# Table of substitution energy and gap between filled and empty levels for palladium-doped crystals that contain oxygen

Calculations with r2SCAN in VASP give the substitution energy and gap between filled and empty levels for each of the 11 palladium-doped crystals that contain oxygen in the table.

| crystal | crystal structure | defect | substitution energy (eV) | gap between filled and empty levels (eV) |
|---|---|---|---|---|
| Ta2O5 | Cmmm | Pd-doped, cell of 28 atoms | 11.72 | 0.000 |
| TiO2 | Pbcn | Pd-doped, cell of 24 atoms | 8.93 | 1.514 |
| In2O3 | R-3c | Pd-doped, cell of 30 atoms | 4.27 | 0.000 |
| Ag2O3 | Fdd2 | Pd-doped, cell of 30 atoms | -0.60 | 0.288 |
| SrTiO3 | I4/mcm | Pd-doped, cell of 40 atoms | 9.09 | 1.433 |
| LiTaO3 | R3c | Pd-doped, cell of 40 atoms | 5.63 | 0.000 |
| LaAlO3 | R-3c | Pd-doped, cell of 40 atoms | 8.84 | 0.000 |
| LiNbO3 | R3c | Pd-doped, cell of 40 atoms | 10.78 | 0.000 |
| SiO2 | P3_221 | Pd-doped, cell of 54 atoms | 11.78 | 0.847 |
| HfTiO4 | Pmma | Pd-doped, cell of 24 atoms | 9.56 | 1.358 |
| HfSiO4 | I4_1/amd | Pd-doped, cell of 48 atoms | 13.44 | 1.021 |

Pd-doped Ta2O5 and Pd-doped SiO2 almost share a substitution energy (11.72 eV, 11.78 eV), while their gap between filled and empty levels values, 0.000 eV and 0.847 eV, lie clearly apart. Comparing the substitution energy with the gap between filled and empty levels, no clear pattern appears in these data. The 3 crystals that contain titanium have a mean gap between filled and empty levels of 1.435 eV. For the others, the mean is 0.269 eV.

All defects are taken as neutral. Their energies refer to atoms exchanged with the pure elements.